Results on band gaps for crystals that contain aluminium

Calculations with revPBE+D3 in SIESTA 5.4.2 have now been completed for 13 crystals that contain aluminium, and the table presents the resulting band gaps. All calculations start from structures that had previously been relaxed with PBEsol. Unlike the other columns, the mean atomic mass was not calculated but derived from the formula.

| crystal | structure | band gap (eV) | mean atomic mass (u) |
|---|---|---|---|
| AlGaPN | Pmc2_1 | 0.29 | 35 |
| AlInCdO4 | R3m | 1.11 | 45 |
| Al3Ga2P4N | Cm | 1.15 | 36 |
| Al2InCu3O6 | C2/m | 1.38 | 38 |
| AlP | zinc blende | 1.64 | 29 |
| GaAlP2 | P-4m2 | 1.66 | 40 |
| Al3GaP4 | P-43m | 1.67 | 34 |
| AlGa3P4 | P-43m | 1.68 | 45 |
| AlCuO2 | R-3m | 1.99 | 31 |
| ZnAl2O4 | spinel | 4.23 | 26 |
| MgZnAl4O8 | F-43m | 4.63 | 23 |
| BaAl2B2O7 | R32 | 5.01 | 27 |
| MgAl2O4 | spinel | 5.32 | 20 |

The band gap ranges from 0.29 eV for AlGaPN to 5.32 eV for MgAl2O4. A higher mean atomic mass is, for the most part, accompanied by a smaller band gap. One departure from the trend concerns AlGa3P4 and AlGaPN. With a mean atomic mass of 45 u, AlGa3P4 lies above AlGaPN at 35 u, but its band gap, 1.68 eV, is larger than that of AlGaPN, 0.29 eV.